Notes on longitudinal speed of sound, Poisson's ratio and transverse speed of sound of crystals of space group Pm

Below are the longitudinal speed of sound, Poisson's ratio and transverse speed of sound for 10 crystals of space group Pm. All values are my own calculations, done with PBEsol in VASP 6.6.1.

| crystal | longitudinal speed of sound (km/s) | Poisson's ratio | transverse speed of sound (km/s) |
|---|---|---|---|
| La2Br5Cl | 3.3 | 0.279 | 1.82 |
| MgZnCd2Se4 | 3.9 | 0.356 | 1.84 |
| In3SbAsP | 4.0 | 0.295 | 2.16 |
| Al3InS4 | 4.1 | 0.198 | 2.52 |
| Al3InAs4 | 5.2 | 0.282 | 2.85 |
| Ti2Al3Ag3 | 5.3 | 0.327 | 2.67 |
| Mg2ZnCdS2O2 | 5.3 | 0.366 | 2.45 |
| Al2In2AsP3 | 5.5 | 0.285 | 3.01 |
| Al3InP4 | 6.6 | 0.287 | 3.63 |
| Al3InN4 | 8.3 | 0.276 | 4.62 |

Al3InN4 has the highest longitudinal speed of sound in the table, 8.3 km/s, and La2Br5Cl has the lowest longitudinal speed of sound, 3.3 km/s. As a rule in this table, a higher transverse speed of sound goes together with a higher longitudinal speed of sound. I note Al3InAs4 against Mg2ZnCdS2O2 as an exception: the transverse speed of sound is 2.85 km/s vs. 2.45 km/s, so the transverse speed of sound of Al3InAs4 is higher, while its longitudinal speed of sound, 5.2 km/s, is lower than the 5.3 km/s I get for Mg2ZnCdS2O2. I split the table: the 6 crystals that contain aluminium average 5.8 km/s in longitudinal speed of sound, the remaining ones 4.1 km/s. Down one group, with everything else fixed, the longitudinal speed of sound goes down step by step: Al3InN4 8.3 km/s, Al3InP4 6.6 km/s, Al3InAs4 5.2 km/s.

Whether every crystal here can actually be made is not something these calculations show. Some are only known on paper.